**Results for crystals that contain oxygen: density, band gap and mean nearest-neighbour distance**

Below are calculated density, band gap and mean nearest-neighbour distance for 19 crystals that contain oxygen. The values come from RPBE calculations run in GPAW.

```
crystal           density (g/cm³)  band gap (eV)  mean nearest-neighbour distance (Å)
ScBO3 (R-3c)                  3.3          4.125                                1.548
LaYO3 (P3m1)                  5.8          4.092                                2.345
TiSi2O6 (C222)                2.2          4.025                                1.667
ZnCO3 (R-3c)                  4.1          3.531                                1.476
Y2SO2 (P-3m1)                 4.7          3.100                                2.411
ZnCdC2O6 (R-3)                4.4          2.978                                1.496
BaTiO3 (R3m)                  5.5          2.784                                2.057
SnSiO4 (F-43m)                2.5          2.687                                1.687
AlInO3 (R3c)                  5.8          2.285                                1.969
ZrTiPb2O6 (I4/m)              7.9          2.164                                2.155
MgZnO2 (P3m1)                 4.0          1.758                                2.017
Ta2O5 (I4/mmm)                5.4          1.688                                1.933
SiGe3O8 (Cmmm)                5.4          1.628                                1.862
TiGeO4 (Cmmm)                 4.9          1.206                                1.941
ZrAlAg2BO6 (R3m)              4.7          0.999                                1.813
Cu2O (Pn-3m)                  5.6          0.377                                1.898
Ag2O (Pn-3m)                  6.5          0.000                                2.121
In2O (Pn-3m)                  5.8          0.000                                2.250
Cd2TeO (P3m1)                 5.8          0.000                                2.409
```

Crystals with a higher density tend to have a larger mean nearest-neighbour distance as well. The trend does not hold for AlInO3 compared with Y2SO2. With a density of 5.8 g/cm³ against 4.7 g/cm³, AlInO3 still has the smaller mean nearest-neighbour distance, 1.969 Å against 2.411 Å. SiGe3O8 versus MgZnO2 is a further counterexample: the density is higher for SiGe3O8 (5.4 g/cm³ against 4.0 g/cm³), whereas the mean nearest-neighbour distance is smaller for SiGe3O8 (1.862 Å against 2.017 Å).

With RPBE, calculated band gaps usually come out smaller than measured. RPBE usually gives volumes slightly larger than measured, and so densities slightly too low.